## Minimum direct gap, transverse speed of sound and shear modulus for a set of crystals that contain lanthanum

The minimum direct gap, transverse speed of sound and shear modulus of 6 crystals that contain lanthanum were obtained from r2SCAN calculations run in VASP 6.6.1, and the results are tabulated here.

```
crystal,minimum direct gap (eV),transverse speed of sound (km/s),shear modulus (GPa)
LaN (wurtzite),1.768,1.92,21.44
LaTlSe2 (R-3m),2.615,1.79,20.55
LaNbSi2O8 (I-4m2),2.749,3.78,69.45
LaTlS2 (R-3m),2.916,1.98,22.63
LaGaO3 (cubic perovskite),4.126,4.05,119.26
La2O3 (R-3c),4.507,2.61,41.91
```

In most cases, a larger minimum direct gap went with a higher shear modulus. LaTlSe2 and LaN went against this. With a minimum direct gap of 2.615 eV, LaTlSe2 exceeded LaN, at 1.768 eV, yet the shear modulus of LaTlSe2 was 20.55 GPa and thus lower than the 21.44 GPa of LaN.